# Calculated maximum atomic spin moment and distance to the site's neighbours of point defects in crystals that contain nickel

Here we list 9 point defects in crystals that contain nickel together with their maximum atomic spin moment and distance to the site's neighbours. The values are results of PBEsol calculations that we run in the unnamed plane-wave code.

```
crystal,crystal structure,defect,max. spin moment of an atom (μB),mean distance to neighbours (Å)
NiO,R-3m,"Ge-doped, cell of 64 atoms",1.322,2.17
MnFe2Co4Ni5,Pmmm,25% Cu,2.726,2.49
MnNiCl4,–,"25% In, sheet",4.279,2.52
Fe3Ni13,P-6m2,"Au-doped, cell of 48 atoms",2.846,2.55
NiBr2,–,"Te-doped, sheet, cell of 36 atoms",1.357,2.55
FeNi2Pt,Cmmm,12.5% Pd,2.945,2.63
Al5Ni3,C2/m,8.33% Fe,1.386,2.64
NiPt3,Cu3Au type,4.17% Zn,0.676,2.68
Fe5Co2Ni2Pt,P4mm,20% Au,2.772,2.70
```

We find no clear link between maximum atomic spin moment and distance to the site's neighbours in these data. A mean maximum atomic spin moment of 2.822 μB holds for the 4 crystals that contain iron, against 1.804 μB for the remaining ones.